## Calculated effective electron mass, static permittivity and elastic constant C13 for crystals of four elements

Below you will find 7 crystals of four elements. Their effective electron mass, static permittivity and elastic constant C13 were calculated with PBEsol, and VASP was the program used.

```
crystal     structure  electron mass (mₑ)  static relative permittivity  C13 (GPa)
MgScS2I         I-4m2               0.946                          18.9         48
ScAl2GaO6       P-3m1               0.426                          14.7        131
Sc2Al3InN6       P31m               0.338                          10.8        118
MgAg2C2O6         R-3               0.593                           9.6         71
CaMgGe2O6         R-3               0.404                           9.2         36
Mg2Zn3SeS4        R3m               0.175                           8.4         43
Mg2AlAgSe4      I-42m               0.158                           8.1         47
```

The largest effective electron mass belongs to MgScS2I, at 0.946 mₑ. At the other end sits Mg2AlAgSe4, whose effective electron mass of 0.158 mₑ is the smallest in the table. As a general pattern, the static permittivity tends to be higher where the effective electron mass is larger. Some crystals may not follow it.

Not every pair follows it. Compare MgAg2C2O6 and ScAl2GaO6: the effective electron mass of MgAg2C2O6 is 0.593 mₑ, that of ScAl2GaO6 is 0.426 mₑ, but for the static permittivity we find 9.6 for MgAg2C2O6 and 14.7 for ScAl2GaO6, so the static permittivity of MgAg2C2O6 is lower. The 3 crystals that contain scandium have a mean effective electron mass of 0.570 mₑ. For the others, the mean is 0.333 mₑ.